### Calculation of density, mean nearest-neighbour distance and formation energy for crystals that contain tungsten

The density, mean nearest-neighbour distance and formation energy of 16 crystals that contain tungsten were obtained from r2SCAN+SOC calculations performed with the unnamed plane-wave code and are collected in the table. The column for the mean atomic mass is given by the formula and does not depend on the calculations.

```
crystal,structure,density (g/cm³),mean atomic mass (u),mean nearest-neighbour distance (Å),formation energy (eV/atom)
V3Ga2WC2,P3m1,8.55,62.52,2.194,-0.460
VW2Si6,Fmmm,8.24,65.24,2.573,-0.331
TiWSi2Ge2,F222,8.21,72.19,2.530,-0.210
TaW2Si6,Fmmm,9.63,79.68,2.619,-0.314
W3Si4,I4/mmm,11.46,94.84,2.575,-0.250
TaWN2,P-6,14.61,98.20,2.057,-0.758
W4Si3Ge5,Imm2,11.34,98.56,2.624,0.011
WN,zinc blende,13.17,98.92,2.008,0.194
W2SiGe3,Amm2,11.60,102.28,2.643,0.061
Nb3W,Fm-3m,11.07,115.64,2.824,-0.015
W3Ge4,I4/mmm,13.21,120.29,2.647,0.137
Ta3WSi2,Fmm2,13.90,130.48,2.576,-0.493
VW2,I4/mmm,15.53,139.54,2.675,-0.085
Nb3AgPtW3,Pmmm,14.11,141.65,2.775,0.118
Ta2AlW,P4_2/mmc,14.32,143.18,2.615,-0.134
W3Mo,Cmmm,16.95,161.87,2.736,0.007
```

- A higher density is, in most cases, accompanied by a higher mean atomic mass.
- Not every pair fits. For TaWN2 the density is 14.61 g/cm³ and the mean atomic mass is 98.20 u. For Nb3W they are 11.07 g/cm³ and 115.64 u. The mean atomic mass of TaWN2 is lower, although its density is higher.
- For Nb3W, the mean atomic mass is higher than for TaWN2, yet the density is lower. This follows from the larger volume per atom of Nb3W, with 17.3 Å³ against 11.2 Å³. Since density equals mean atomic mass divided by volume per atom, the heavier mass is more than compensated.